## Crystals that contain selenium, calculated Poisson's ratio and band gap

Below are Poisson's ratio and band gap of 15 crystals that contain selenium. We calculated them with SIESTA at the PBE+D3 level.

```
crystal             Poisson's ratio  band gap (eV)
ZnCu2GeSe4 (I-42m)            0.349           0.00
Na2Ag2TeSe (P4mm)             0.309           0.27
Li2Ag2TeSe (P4mm)             0.344           0.35
Sb2TeSeS (R3m)                0.238           0.48
Zn2TeSe (P3m1)                0.319           0.56
Cd4TeSe3 (P-43m)              0.409           0.62
K2Ag2TeSe (P4mm)              0.311           0.72
ZnCdSeS (P3m1)                0.368           0.81
Cd2SeS (R3m)                  0.381           0.82
Zn3CdSe4 (P3m1)               0.355           1.00
Zn4TeSe3 (P-43m)              0.330           1.27
Ga2CdSe4 (I-4)                0.283           1.40
MgSe (rock salt)              0.210           1.88
Mg4TeSe3 (P-43m)              0.357           2.35
Mg2SeS (R3m)                  0.354           2.78
```

Knowing the Poisson's ratio tells little about the band gap here. ZnCu2GeSe4 has a Poisson's ratio of 0.349 and Mg2SeS one of 0.354. Their band gap values, 0.00 eV and 2.78 eV, lie well apart. The Poisson's ratio ranges from 0.210 for MgSe to 0.409 for Cd4TeSe3.